# How films that contain lithium compare: electron affinity, ionisation energy, surface energy and minimum direct gap

The unnamed code was used to compute the electron affinity, ionisation energy, surface energy and minimum direct gap of 7 films that contain lithium with r2SCAN+D3(BJ). The table collects the results.

```
crystal         crystal structure    film  electron affinity (eV)  ionisation energy (eV)  surface energy (J/m²)  minimum direct gap (eV)
Li2ClF(110)                P4/mmm  21.2 Å                   0.719                    7.92                 -0.124                      7.3
Li5NCl2(11-20)               R-3m   9.0 Å                   1.503                    3.54                  0.726                      2.0
Li9Bi2Sb(001)                Immm   7.0 Å                   3.392                    4.20                  0.765                      0.8
LiCuS(11-20)             P6_3/mmc   7.8 Å                   3.067                    5.61                  0.772                      2.6
LiZnP(110)           half-Heusler  14.2 Å                   2.849                    4.18                  0.918                      1.7
LiNbO3(10-11)                 R-3  17.3 Å                   3.550                    7.70                  1.076                      4.2
LiTaO3(11-20)                 R3c   7.7 Å                   3.758                    7.35                  1.766                      3.6
```

At the top for surface energy stands LiTaO3(11-20), with 1.766 J/m². At the bottom stands Li2ClF(110), with -0.124 J/m². In most cases, the crystal with the higher surface energy also has the larger electron affinity. The tendency does not hold for LiZnP(110) and Li9Bi2Sb(001). With 0.918 J/m² against 0.765 J/m², LiZnP(110) has the higher surface energy, but with 2.849 eV against 3.392 eV, its electron affinity is smaller.